Calculated values of lattice parameter a and density for 9 crystals of space group Amm2 that contain gold are collected in the table. The calculations used r2SCAN in GPAW. Only the formula is needed for the mean atomic mass, so this column is not a calculated result.

```json
[
  {"crystal": "CuAuPt4Sn2", "a (Å)": 4.7186, "mean atomic mass (u)": 159.8, "density (g/cm³)": 16.04},
  {"crystal": "CaLaAuSi3", "a (Å)": 4.2590, "mean atomic mass (u)": 76.7, "density (g/cm³)": 5.75},
  {"crystal": "AgAu2Sn", "a (Å)": 4.6976, "mean atomic mass (u)": 155.1, "density (g/cm³)": 13.44},
  {"crystal": "AgAu2Sb", "a (Å)": 4.6886, "mean atomic mass (u)": 155.9, "density (g/cm³)": 13.02},
  {"crystal": "SrLaAuSi3", "a (Å)": 4.2761, "mean atomic mass (u)": 84.6, "density (g/cm³)": 6.06},
  {"crystal": "Cu5AuSn2", "a (Å)": 4.2972, "mean atomic mass (u)": 94.0, "density (g/cm³)": 10.33},
  {"crystal": "YNbCoAu", "a (Å)": 4.0034, "mean atomic mass (u)": 109.4, "density (g/cm³)": 9.65},
  {"crystal": "CuAg4AuSn2", "a (Å)": 4.6991, "mean atomic mass (u)": 116.2, "density (g/cm³)": 10.57},
  {"crystal": "Ni4CuAuSn2", "a (Å)": 4.3271, "mean atomic mass (u)": 91.6, "density (g/cm³)": 10.98}
]
```

In most cases, the lattice parameter a is larger where the density is higher. Against the trend, the lattice parameter a of AgAu2Sb (4.6886 Å) is smaller than that of CuAg4AuSn2 (4.6991 Å), even though the density of AgAu2Sb is higher, 13.02 g/cm³ against 10.57 g/cm³.

The lattice parameter a is largest for CuAuPt4Sn2 (4.7186 Å) and smallest for YNbCoAu (4.0034 Å). The 3 crystals that contain silver have a mean lattice parameter a of 4.6951 Å, the others one of 4.3136 Å.

Whether every crystal here can actually be made is not shown by these calculations. Some are known only on paper.